### Summary of density and band gap across crystals that contain oxygen

Calculated density and band gap for 12 crystals that contain oxygen are tabulated here. Method: r2SCAN+D3(BJ), program: unnamed code.

| crystal | structure | density (g/cm³) | band gap (eV) |
|---|---|---|---|
| ZnIn2SiO6 | I4/m | 6.83 | 1.24 |
| Ca2TiSiO6 | Fm-3m | 4.15 | 2.91 |
| Ti6NO2 | P-31m | 5.16 | 0.00 |
| HfGeO4 | I4_1/amd | 7.56 | 5.10 |
| BaSnSeO2 | P4/mmm | 6.41 | 0.00 |
| LaIO | P4/nmm | 5.91 | 3.76 |
| NbBr3O | C2/m | 4.69 | 1.61 |
| NbO2 | R3m | 5.64 | 0.00 |
| MgP2O6 | C2/m | 3.07 | 5.95 |
| Zr3SnO8 | Immm | 5.71 | 3.25 |
| KHf2BiO6 | C2/m | 6.49 | 3.38 |
| LiH3CO3 | Pna2_1 | 1.58 | 5.86 |

Across these entries the density and the band gap vary without a clear pattern between them. A similar density does not ensure a similar band gap: NbO2 and Zr3SnO8 have 5.64 g/cm³ and 5.71 g/cm³, yet 0.00 eV and 3.25 eV. The density ranges from 1.58 g/cm³ for LiH3CO3 to 7.56 g/cm³ for HfGeO4.